**Calculated elastic constant C11, minimum optical phonon frequency, maximum zone-centre phonon frequency without LO shift and elastic constant C13 for crystals of space group P-4m2**

We calculate the elastic constant C11, minimum optical phonon frequency, maximum zone-centre phonon frequency without LO shift and elastic constant C13 of 20 crystals of space group P-4m2 with PET-OMat-S, running UPET, and collect the results in this table.

\begin{tabular}{lrrrr}
\hline
crystal & C11 (GPa) & min. optical phonon at Γ (cm⁻¹) & max. phonon at Γ, no LO shift (cm⁻¹) & C13 (GPa) \\
\hline
Ca2AgAuSb4 & 84.1 & 11.4 & 171 & 35 \\
Y2MnFePb2 & 88.5 & 26.8 & 192 & 49 \\
La2CuRuSb4 & 101.2 & 26.8 & 193 & 53 \\
HgZnTe2 & 63.7 & 31.7 & 159 & 30 \\
ZrTlCuN2 & 134.0 & 34.8 & 494 & 26 \\
LuMgIn3Tl3 & 58.3 & 36.1 & 127 & 30 \\
LuMgZn3In3 & 69.0 & 47.5 & 210 & 36 \\
MgZn3Se4 & 91.5 & 54.3 & 319 & 42 \\
Li2VTe2 & 40.4 & 63.8 & 327 & 17 \\
InAuP2 & 144.9 & 69.5 & 320 & 53 \\
Al3CuAs2S2 & 136.2 & 72.8 & 423 & 55 \\
Fe2Pd3Pt3 & 230.2 & 80.9 & 202 & 144 \\
Ga2AsP & 129.5 & 83.6 & 332 & 46 \\
MnCoNi3Pt3 & 250.6 & 86.3 & 238 & 138 \\
Ni2PBr & 100.4 & 106.0 & 460 & 67 \\
CaCdO2 & 123.9 & 121.1 & 430 & 75 \\
ScAlGa2N4 & 313.7 & 128.1 & 730 & 124 \\
BeCuS2 & 124.9 & 134.0 & 544 & 71 \\
Mn4GaCo2Si & 345.0 & 147.6 & 340 & 140 \\
TiV3Cr8 & 299.2 & 161.6 & 454 & 167 \\
\hline
\end{tabular}

Li2VTe2 shows the lowest elastic constant C11 (40.4 GPa), while Mn4GaCo2Si shows the highest (345.0 GPa). A higher elastic constant C11 generally goes with a higher elastic constant C13 in this table.

Compare ZrTlCuN2 with Y2MnFePb2: ZrTlCuN2 has a higher elastic constant C11 (134.0 GPa against 88.5 GPa), and still its elastic constant C13 is lower (26 GPa against 49 GPa). The mean elastic constant C11 is 262.7 GPa among the 3 crystals that contain gallium and 125.9 GPa among the others.